### Computed formation energy and volume per atom of crystals of space group P4/mmm

Below are the formation energy and volume per atom of 13 crystals of space group P4/mmm. Every value was computed with TPSS using VASP.

\begin{tabular}{lrr}
\hline
crystal & formation energy (eV/atom) & volume per atom (Å³) \\
\hline
ZrHfMo2N4 & -0.989 & 11.0 \\
CoIrSi2 & -0.428 & 11.8 \\
Sr3Ti2SnO9 & -2.901 & 12.7 \\
HfTaB2 & -0.567 & 12.9 \\
Sr2TiSnO6 & -2.761 & 12.9 \\
Sr2ZrTiO6 & -3.265 & 13.3 \\
TaRu3Si2 & -0.605 & 13.5 \\
Sr3Hf2SnO9 & -3.049 & 13.9 \\
Sr3Zr2SnO9 & -2.983 & 14.2 \\
Li5HfAs2N & -0.802 & 15.1 \\
TaNb2Mo3 & -0.152 & 16.6 \\
BaTaPO2 & -1.976 & 17.3 \\
Cs2SrV4O12 & -2.462 & 19.2 \\
\hline
\end{tabular}

The volume per atom is largest for Cs2SrV4O12 and smallest for ZrHfMo2N4, at 19.2 Å³ and 11.0 Å³ respectively. Across these crystals, the formation energy and the volume per atom do not appear to be related in any obvious way. The series Sr3Ti2SnO9 12.7 Å³, Sr3Zr2SnO9 14.2 Å³, Sr3Hf2SnO9 13.9 Å³ changes a single element down a group, but the volume per atom does not move in one direction along it.